# Calculated values of mean nearest-neighbour distance and band gap across crystals that contain sulfur

Below we give the mean nearest-neighbour distance and band gap for 11 crystals that contain sulfur, as calculated with r2SCAN+D3(BJ) in VASP. The mean atomic mass does not come from the calculations but follows directly from the formula.

```
crystal     structure  mean nearest-neighbour distance (Å)  band gap (eV)  mean atomic mass (u)
ReWSe2S2        P-6m2                                2.466           0.00                    99
Nb3ReSe4S4       P3m1                                2.489           0.00                    76
TaNbS4             Pc                                2.457           0.00                    67
NbW3Te4S4          Pm                                2.555           0.00                   107
ZrMo3S8         P-6m2                                2.443           0.00                    53
Ta2SnSe4S2       P3m1                                2.595           0.00                    96
PtSeS           P-3m1                                2.439           0.26                   102
Ti2SnS6         P-31m                                2.452           0.33                    45
W2MoS6             Cm                                2.402           1.09                    73
Sn4SeSO6          R3m                                2.185           2.21                    57
CS2            rutile                                1.547           3.16                    25
```

Of all entries, Ta2SnSe4S2 shows the largest mean nearest-neighbour distance, at 2.595 Å, while CS2 shows the smallest mean nearest-neighbour distance, at 1.547 Å. The mean nearest-neighbour distance and the band gap run in opposite directions: where the mean nearest-neighbour distance is larger, the band gap is usually smaller. The trend does not hold for Ti2SnS6 and ZrMo3S8. Although the mean nearest-neighbour distance of Ti2SnS6 is larger (2.452 Å against 2.443 Å), its band gap is larger (0.33 eV against 0.00 eV).